Table of formation energy and basal-plane product of resistivity and mean free path for crystals of space group P4/mmm that contain tungsten

Calculated values only: formation energy and basal-plane product of resistivity and mean free path of 12 crystals of space group P4/mmm that contain tungsten, obtained with the unnamed code at the r2SCAN level.

| crystal | formation energy (eV/atom) | basal-plane product of resistivity and mean free path (×10⁻¹⁶ Ω m²) |
|---|---|---|
| CuW | 0.3956 | 5.240 |
| Pt2WMo | -0.2172 | 7.120 |
| WMo3 | -0.0058 | 7.261 |
| WMo2 | -0.0049 | 7.298 |
| Ti2CuW | -0.0559 | 7.740 |
| TaAl2W | -0.0734 | 8.056 |
| NbWMo2 | -0.0999 | 8.149 |
| Al2PtW | -0.4511 | 10.080 |
| TaW2Mo | -0.0796 | 10.673 |
| Ti2AlW | -0.3038 | 11.635 |
| Ti3Al2W | -0.3327 | 14.745 |
| TaWSi2Ge2 | -0.1709 | 17.856 |

Crystals with a larger basal-plane product of resistivity and mean free path mostly have a lower formation energy, though not in every case. Compare TaAl2W with Pt2WMo. The basal-plane product of resistivity and mean free path of TaAl2W is 8.056 ×10⁻¹⁶ Ω m², that of Pt2WMo 7.120 ×10⁻¹⁶ Ω m², and yet the formation energy of TaAl2W (-0.0734 eV/atom) is higher than that of Pt2WMo (-0.2172 eV/atom). A further exception: TaWSi2Ge2 has the larger basal-plane product of resistivity and mean free path (17.856 ×10⁻¹⁶ Ω m² against 10.080 ×10⁻¹⁶ Ω m² for Al2PtW), but its formation energy (-0.1709 eV/atom) is higher than the -0.4511 eV/atom of Al2PtW. Averaged over the 4 crystals that contain aluminium, the formation energy is -0.2903 eV/atom, against -0.0298 eV/atom for the rest.